We use VASP to calculate, with LAK, the density of states near the Fermi level, volume per atom and band gap of 14 crystals of space group R3m that contain nitrogen. The table collects the results.

| crystal | DOS within 0.2 eV of the Fermi level (states/eV per atom) | volume per atom (Å³) | band gap (eV) |
|---|---|---|---|
| VWCN | 0.43 | 9.985 | 0.00 |
| TaVCN | 0.43 | 10.262 | 0.00 |
| TaWCN | 0.30 | 11.062 | 0.00 |
| TaMoCN | 0.35 | 11.143 | 0.00 |
| TaNbCN | 0.27 | 11.459 | 0.00 |
| ZrTiCN | 0.30 | 11.481 | 0.00 |
| ZrMoCN | 0.39 | 11.627 | 0.00 |
| HfTaCN | 0.29 | 11.651 | 0.00 |
| ZrTaCN | 0.30 | 11.950 | 0.00 |
| ZrNbCN | 0.35 | 12.160 | 0.00 |
| ZrHfCN | 0.23 | 12.548 | 0.00 |
| ZrHf4C4N | 0.14 | 12.636 | 0.00 |
| AlIn4As2N3 | 0.08 | 19.713 | 0.00 |
| GaIn4As2N3 | 0.08 | 20.109 | 0.00 |

The volume per atom is largest for GaIn4As2N3 and smallest for VWCN: 20.109 Å³ against 9.985 Å³. On the whole, the crystals with the larger volume per atom have the lower density of states near the Fermi level. ZrNbCN and TaNbCN break the tendency. The volume per atom is larger for ZrNbCN (12.160 Å³, against 11.459 Å³), while the density of states near the Fermi level is higher for ZrNbCN (0.35 states/eV per atom, against 0.27 states/eV per atom).